# Crystals that contain gallium: band gap and density

Below, the table shows the band gap and density of 7 crystals that contain gallium, as we calculate them with PBEsol in VASP 6.6.1.

```
crystal       structure  band gap (eV)  density (g/cm³)
AlGa7As5P3           Pm            1.0            4.700
Ga2AsP            I-42d            1.1            4.778
GaCdBiS4            I-4            1.4            4.890
Ga2In2SbP3           Pm            0.0            4.946
Ga4In3As5P2         R3m            0.0            5.185
YGaSi             P-62m            0.0            5.415
GaFe3        Cu3Au type            0.0            8.457
```

At 8.457 g/cm³, the density of GaFe3 is the highest density in the table. The lowest density belongs to AlGa7As5P3, with 4.700 g/cm³. Most crystals follow one pattern here: the higher the density, the smaller the band gap. The trend breaks for GaCdBiS4 and AlGa7As5P3. Although the density of GaCdBiS4 is higher (4.890 g/cm³, compared with 4.700 g/cm³ for AlGa7As5P3), the band gap of GaCdBiS4 is larger (1.4 eV, compared with 1.0 eV).